**Computed values of formation energies: crystals of three elements**

Calculations with RPA@r2SCAN in VASP gave the formation energies shown here for 12 crystals of three elements. Lattice parameters and atomic positions come from an earlier relaxation with r2SCAN. Unlike the other quantities, the mean atomic mass requires no calculation beyond the formula.

<table>
<tr><th>crystal</th><th>structure</th><th>formation energy (eV/atom)</th><th>mean atomic mass (u)</th></tr>
<tr><td>CaAl2C2</td><td>P-3m1</td><td>−0.3939</td><td>23.6</td></tr>
<tr><td>B2AsP</td><td>Cm</td><td>−0.3058</td><td>31.9</td></tr>
<tr><td>TeSO6</td><td>R-3</td><td>−0.6103</td><td>32.0</td></tr>
<tr><td>Sc3AlO</td><td>Pm-3m</td><td>−1.5017</td><td>35.6</td></tr>
<tr><td>HfSiO4</td><td>I4_1md</td><td>−3.1610</td><td>45.1</td></tr>
<tr><td>TiNbAl2</td><td>P4/mmm</td><td>−0.3673</td><td>48.7</td></tr>
<tr><td>V2CrFe</td><td>Heusler</td><td>−0.1385</td><td>52.4</td></tr>
<tr><td>AlCu2Mo</td><td>P4/mmm</td><td>0.0044</td><td>62.5</td></tr>
<tr><td>VWB2</td><td>Amm2</td><td>−0.6513</td><td>64.1</td></tr>
<tr><td>Mo3AsP2</td><td>R32</td><td>−0.5176</td><td>70.8</td></tr>
<tr><td>TiTa3C4</td><td>Pm-3m</td><td>−0.8132</td><td>79.8</td></tr>
<tr><td>In2AsP</td><td>P4/nmm</td><td>−0.0636</td><td>83.9</td></tr>
</table>

A relation between mean atomic mass and formation energy cannot be made out from these values. Mean formation energy: −1.7577 eV/atom for the 3 crystals that contain oxygen, −0.3608 eV/atom for the rest.